For 7 crystals of space group Cmcm that contain arsenic we calculated the density, formation energy and mean nearest-neighbour distance with PBEsol in VASP 6.6.1, and the table collects the results. The mean atomic mass is not a calculated result. It follows directly from the formula.

```
crystal   density (g/cm³)  mean atomic mass (u)  formation energy (eV/atom)  mean nearest-neighbour distance (Å)
Ta3As2P            12.159                 120.6                       -0.65                                2.553
InAs                6.785                  94.9                       -0.06                                2.699
CdAgAsO4            6.362                  51.3                       -1.03                                1.868
V3AsP2              5.944                  48.3                       -0.78                                2.381
GaIn2As3            5.718                  87.4                        0.02                                2.580
MgAs2O5             4.455                  31.8                       -1.53                                1.894
NaAsF4              2.496                  29.0                       -2.32                                1.898
```

In general, a higher formation energy comes with a larger mean nearest-neighbour distance in this table, with some exceptions. Not every pair fits. For CdAgAsO4 the formation energy is -1.03 eV/atom and for NaAsF4 it is -2.32 eV/atom, so CdAgAsO4 is ahead there. Its mean nearest-neighbour distance, however, is smaller: 1.868 Å for CdAgAsO4, 1.898 Å for NaAsF4. Of all the crystals here, InAs has the largest mean nearest-neighbour distance, at 2.699 Å, and CdAgAsO4 has the smallest, at 1.868 Å.